The table lists band gaps for 13 crystals that contain oxygen, calculated with LDA in VASP. All geometries come from a prior relaxation with PBE. Mean atomic mass comes from the formula, not from the calculations.

| crystal | band gap (eV) | mean atomic mass (u) |
|---|---|---|
| SiGeO4 (P2_1) | 3.70 | 27.5 |
| Cr3SnO8 (Pmmm) | 0.00 | 33.6 |
| ZrGeO4 (I4_1/a) | 3.62 | 38.0 |
| ZnCuO2 (P-4m2) | 0.00 | 40.2 |
| NbRuO4 (Cmmm) | 0.00 | 43.0 |
| Sr2TiSnO6 (I4/m) | 2.77 | 43.8 |
| Sr4ScNbO8 (C2/m) | 2.25 | 44.0 |
| Zr3HfO8 (P-42m) | 4.03 | 48.3 |
| Ti2SnPbO6 (P4/mmm) | 1.20 | 51.8 |
| ZrHfO4 (P2_1/m) | 4.13 | 55.6 |
| HfSnO4 (Pmmn) | 1.65 | 60.2 |
| TaSbO4 (Pnna) | 2.92 | 61.1 |
| InAgO (C2/m) | 0.00 | 79.6 |

A pair close in mean atomic mass is NbRuO4 and Sr2TiSnO6 (43.0 u, 43.8 u). Their band gaps are 0.00 eV and 2.77 eV. Mean atomic mass and band gap look unrelated across these entries. Averaged over the 3 crystals that contain zirconium, the band gap is 3.93 eV. The remaining entries average 1.45 eV.